# Computed gap between filled and empty levels and change in volume per atom of point defects in crystals that contain tantalum

Each row is one of 7 point defects in crystals that contain tantalum. The columns hold gap between filled and empty levels and change in volume per atom. The values come from HISS calculations run in the unnamed plane-wave code.

```
crystal    crystal structure                      defect  gap between filled and empty levels (eV)  change in volume (%)
YTaO4                   P2/c  Sc-doped, cell of 24 atoms                                       6.8                   0.3
SrTa2O6               P4/mmm  Nb-doped, cell of 36 atoms                                       4.3                  -0.1
Ta2O5                   Cmmm                       2% Se                                       2.9                   0.3
Ta2VO6              P4_2/mnm   S-doped, cell of 36 atoms                                       2.2                   2.8
GdTaO4                  C2/c   F-doped, cell of 24 atoms                                       1.9                   1.3
TaGaO4                  P2/c   P-doped, cell of 24 atoms                                       1.6                   6.4
Ba2LaTaO6                R-3   P-doped, cell of 30 atoms                                       1.2                   4.0
```

Where the change in volume per atom is larger, the gap between filled and empty levels is usually smaller. Compare Sc-doped YTaO4 with Nb-doped SrTa2O6. The change in volume per atom of Sc-doped YTaO4, 0.3 %, is larger than the -0.1 % of Nb-doped SrTa2O6. The gap between filled and empty levels of Sc-doped YTaO4, 6.8 eV, is larger than the 4.3 eV of Nb-doped SrTa2O6. This goes against the tendency. The gap between filled and empty levels ranges from 1.2 eV for P-doped Ba2LaTaO6 to 6.8 eV for Sc-doped YTaO4.